**Results for crystals that contain nickel: density, volume per atom, Young's modulus and transverse speed of sound**

For 15 crystals that contain nickel, we calculated the density, volume per atom, Young's modulus and transverse speed of sound with EAM, using LAMMPS. The results are collected in the table below.

```
crystal,density (g/cm³),volume per atom (Å³),Young's modulus (GPa),transverse speed of sound (km/s)
Co2Ni9Pt (P-3m1),10.52,11.07,204.8,2.714
CoNi4Cu (Cm),8.85,11.17,185.5,2.836
CoNi5CuPt (I2_12_12_1),11.27,11.25,194.6,2.549
CoNi12PdPt2 (Fmm2),11.44,11.43,175.7,2.393
Co4Ni2Cu5Pt (Pmm2),10.42,11.50,159.8,2.402
NiCu6Pt (P-6m2),11.31,11.66,150.8,2.244
Fe5Ni (P-3m1),8.01,11.67,94.2,2.073
Fe2NiPt (Pmmm),12.83,11.83,118.5,1.824
Fe2Ni4PdPt (Pm),11.29,11.92,146.8,2.194
Fe4Ni2PdPt (Pmm2),11.03,12.09,128.7,2.070
Fe5Ni4AgPt2 (Pmm2),11.47,12.21,81.0,1.587
CoNi2Pt2 (Imm2),15.18,12.40,150.4,1.900
Al3CoNi (R3m),5.02,13.14,156.6,3.478
CoNiPd2Pt2 (P4mm),14.74,13.53,172.3,2.065
NiPt3W (Cm),18.81,14.62,128.2,1.556
```

The Young's modulus and the transverse speed of sound largely go together in this set: a higher Young's modulus usually comes with a higher transverse speed of sound. CoNi5CuPt and Al3CoNi run against this pattern. CoNi5CuPt has the higher Young's modulus (194.6 GPa vs. 156.6 GPa), and still its transverse speed of sound, 2.549 km/s, is lower than the 3.478 km/s found for Al3CoNi. Another case runs against the tendency as well. Although the Young's modulus of CoNi2Pt2 (150.4 GPa) is higher than that of Fe5Ni (94.2 GPa), the transverse speed of sound of CoNi2Pt2 is lower than that of Fe5Ni, with 1.900 km/s against 2.073 km/s. Of all the entries, Co2Ni9Pt reaches the highest Young's modulus (204.8 GPa), while Fe5Ni4AgPt2 has the lowest Young's modulus (81.0 GPa). The 5 crystals that contain iron have a mean Young's modulus of 113.8 GPa, compared with 167.9 GPa for the rest.